**Table of volume per atom, density, lattice parameter c and band gap for crystals of space group P4_2/mnm that contain fluorine**

The volume per atom, density, lattice parameter c and band gap of 9 crystals of space group P4_2/mnm that contain fluorine were calculated with PBE. The program was VASP 6.6.1. The results are in the table.

| crystal | volume per atom (Å³) | density (g/cm³) | c (Å) | band gap (eV) |
|---|---|---|---|---|
| CdF2 | 16.1 | 5.161 | 3.565 | 2.9 |
| CrF2 | 12.9 | 3.876 | 3.541 | 0.0 |
| PdF2 | 14.1 | 5.661 | 3.493 | 0.0 |
| FeF2 | 12.5 | 4.168 | 3.349 | 0.4 |
| MnF2 | 13.5 | 3.816 | 3.322 | 2.3 |
| CoF2 | 12.0 | 4.485 | 3.210 | 0.5 |
| ZnF2 | 12.2 | 4.673 | 3.185 | 3.4 |
| NiF2 | 11.5 | 4.669 | 3.094 | 1.3 |
| MgF2 | 11.3 | 3.058 | 3.084 | 6.9 |

Sort the crystals by volume per atom. The lattice parameter c then mostly grows as well. So a larger volume per atom tends to mean a larger lattice parameter c. Not every pair follows the trend. Take PdF2 and CrF2, with a volume per atom of 14.1 Å³ and 12.9 Å³. The lattice parameter c values are 3.493 Å and 3.541 Å. So the lattice parameter c of PdF2 is smaller, against the trend. The volume per atom ranges from 11.3 Å³ for MgF2 to 16.1 Å³ for CdF2.

Band gaps calculated with PBE are usually smaller than measured ones. The volumes here come from PBE. They are usually slightly larger than measured, so the densities are slightly low.